Density and mean nearest-neighbour distance of crystals that contain hafnium

This table covers 8 crystals that contain hafnium. Their density and mean nearest-neighbour distance were calculated with PBEsol using VASP. Mean atomic masses in the table come directly from the formulas, not from the calculations.

```json
[
  {"crystal": "BaSrHfTiO6 (P4/mmm)", "density (g/cm³)": 6.89, "mean atomic mass (u)": 54.73, "mean nearest-neighbour distance (Å)": 2.1473},
  {"crystal": "ZrHf5N6 (P-3m1)", "density (g/cm³)": 12.96, "mean atomic mass (u)": 88.98, "mean nearest-neighbour distance (Å)": 2.2407},
  {"crystal": "Zr3Hf5Si8 (Pm)", "density (g/cm³)": 8.53, "mean atomic mass (u)": 86.93, "mean nearest-neighbour distance (Å)": 2.5757},
  {"crystal": "HfSe (WC type)", "density (g/cm³)": 11.40, "mean atomic mass (u)": 128.73, "mean nearest-neighbour distance (Å)": 2.6912},
  {"crystal": "Hf4AlGa (P4/mcc)", "density (g/cm³)": 11.57, "mean atomic mass (u)": 135.11, "mean nearest-neighbour distance (Å)": 2.7591},
  {"crystal": "Hf3TiO8 (P4/mmm)", "density (g/cm³)": 9.64, "mean atomic mass (u)": 59.28, "mean nearest-neighbour distance (Å)": 2.1442},
  {"crystal": "Sr2HfSnO6 (P4/mbm)", "density (g/cm³)": 7.07, "mean atomic mass (u)": 56.84, "mean nearest-neighbour distance (Å)": 2.1626},
  {"crystal": "ZrHfGe2N4 (Pmm2)", "density (g/cm³)": 7.91, "mean atomic mass (u)": 58.88, "mean nearest-neighbour distance (Å)": 2.2275}
]
```

Crystals with a larger mean nearest-neighbour distance tend to have a higher mean atomic mass as well. Against the trend, Sr2HfSnO6 combines a larger mean nearest-neighbour distance than Hf3TiO8 (2.1626 Å versus 2.1442 Å) with a lower mean atomic mass (56.84 u versus 59.28 u). Hf4AlGa shows the largest mean nearest-neighbour distance in the table (2.7591 Å), while Hf3TiO8 shows the smallest (2.1442 Å).